The table below lists the minimum optical phonon frequency and lattice parameter a of 9 crystals with the Heusler structure, calculated with PBEsol in the unnamed code. The mean atomic mass requires no calculation, since it is determined by the formula alone.

```
crystal,min. optical phonon at Γ (cm⁻¹),a (Å),mean atomic mass (u)
AuPd2Sn,119,6.41,132.1
LiIn2Sn,77,7.28,88.8
Al2CoAu,108,6.01,77.5
TiAl2Pt,143,6.18,74.2
LiPd2Ge,130,5.99,73.1
AlNi2Mo,143,5.84,60.1
MnNi2P,149,5.60,50.8
TiAlNi2,116,5.83,48.1
TiNi2B,115,5.48,44.0
```

In general, a higher mean atomic mass goes with a larger lattice parameter a, although the trend is not strict. The comparison of AuPd2Sn with LiIn2Sn departs from the trend: the mean atomic mass is 132.1 u for AuPd2Sn and 88.8 u for LiIn2Sn, but the lattice parameter a is 6.41 Å and 7.28 Å, so AuPd2Sn has the smaller value. Among these crystals, LiIn2Sn has the largest lattice parameter a, at 7.28 Å, and TiNi2B the smallest, at 5.48 Å. The 4 crystals that contain nickel have a mean lattice parameter a of 5.69 Å, while the others average 6.37 Å.